## Calculated band gaps of crystals that contain phosphorus

The table below lists the band gaps of 8 crystals that contain phosphorus, as calculated with r2SCAN+rVV10 in the unnamed code. These calculations were based on structures that had earlier been relaxed with r2SCAN. No calculation was needed for the mean atomic mass, which was derived from the formula of each crystal.

\begin{tabular}{lrrr}
\hline
crystal & structure & mean atomic mass (u) & band gap (eV) \\
\hline
TaNb2P3 & P2/m & 76.6 & 0.00 \\
Al5Ga2InAs2P6 & P1 & 45.3 & 1.79 \\
In6As5P & Cm & 91.2 & 0.19 \\
NaMnPO4 & Pnma & 24.7 & 2.87 \\
In5Sb2AsP2 & R3m & 95.4 & 0.00 \\
Y4PIO4 & C2/m & 57.7 & 0.58 \\
AlGaIn2AsP3 & P1 & 61.8 & 1.30 \\
LaNi2P2 & I4/mmm & 63.6 & 0.00 \\
\hline
\end{tabular}

The table showed a tendency for the band gap to be smaller in crystals where the mean atomic mass was higher. This tendency did not hold for In6As5P and LaNi2P2. Although In6As5P had the higher mean atomic mass (91.2 u against 63.6 u), its band gap of 0.19 eV was larger than the 0.00 eV of LaNi2P2.

Calculations of this type could not tell whether each of the crystals was possible to make, and a number of them existed only on paper.